## Volume per atom, maximum zone-centre phonon frequency without LO shift and formation energy for a set of crystals of space group I4/m

The table below gives the volume per atom, maximum zone-centre phonon frequency without LO shift and formation energy of 14 crystals of space group I4/m, calculated with MACE-MPA-0 in MACE.

<table>
<tr><th>crystal</th><th>volume per atom (Å³)</th><th>max. phonon at Γ, no LO shift (cm⁻¹)</th><th>formation energy (eV/atom)</th></tr>
<tr><td>Ag4TeSe5</td><td>22.455</td><td>141.5</td><td>-0.0541</td></tr>
<tr><td>Sr2TiIrS6</td><td>21.045</td><td>386.7</td><td>-1.1554</td></tr>
<tr><td>Mg4CuO5</td><td>9.648</td><td>475.2</td><td>-2.3584</td></tr>
<tr><td>ScTiBi2O6</td><td>12.804</td><td>630.6</td><td>-2.3260</td></tr>
<tr><td>RuSnPb2O6</td><td>13.344</td><td>630.8</td><td>-1.2805</td></tr>
<tr><td>Sr2HfNbO6</td><td>13.773</td><td>695.0</td><td>-3.2042</td></tr>
<tr><td>Ca2RuSnO6</td><td>12.525</td><td>709.8</td><td>-2.0923</td></tr>
<tr><td>Sr2CaRuO6</td><td>14.101</td><td>719.9</td><td>-2.3266</td></tr>
<tr><td>HfRuSn2O6</td><td>13.238</td><td>735.5</td><td>-1.8518</td></tr>
<tr><td>Sr2LaNbO6</td><td>15.630</td><td>743.4</td><td>-3.1172</td></tr>
<tr><td>Y2ScAlO6</td><td>11.507</td><td>753.0</td><td>-3.4468</td></tr>
<tr><td>Sr2ScNbO6</td><td>13.572</td><td>769.2</td><td>-3.2436</td></tr>
<tr><td>Ca2TaInO6</td><td>13.202</td><td>800.0</td><td>-2.7963</td></tr>
<tr><td>Mg2ZrTiO6</td><td>11.812</td><td>885.4</td><td>-2.8331</td></tr>
</table>

The maximum zone-centre phonon frequency without LO shift ranges from 141.5 cm⁻¹ for Ag4TeSe5 to 885.4 cm⁻¹ for Mg2ZrTiO6. The maximum zone-centre phonon frequency without LO shift and the formation energy tend to move in opposite directions: crystals with a higher maximum zone-centre phonon frequency without LO shift mostly show a lower formation energy. For HfRuSn2O6 and Mg4CuO5 the tendency is reversed. The maximum zone-centre phonon frequency without LO shift is 735.5 cm⁻¹ for HfRuSn2O6 and 475.2 cm⁻¹ for Mg4CuO5, while the formation energy is -1.8518 eV/atom and -2.3584 eV/atom, so that the formation energy of HfRuSn2O6 is higher despite its higher maximum zone-centre phonon frequency without LO shift. Another exception is Ca2TaInO6, whose maximum zone-centre phonon frequency without LO shift of 800.0 cm⁻¹ is higher than that of Sr2HfNbO6 (695.0 cm⁻¹), while its formation energy (-2.7963 eV/atom) is nonetheless higher than the value for Sr2HfNbO6 (-3.2042 eV/atom).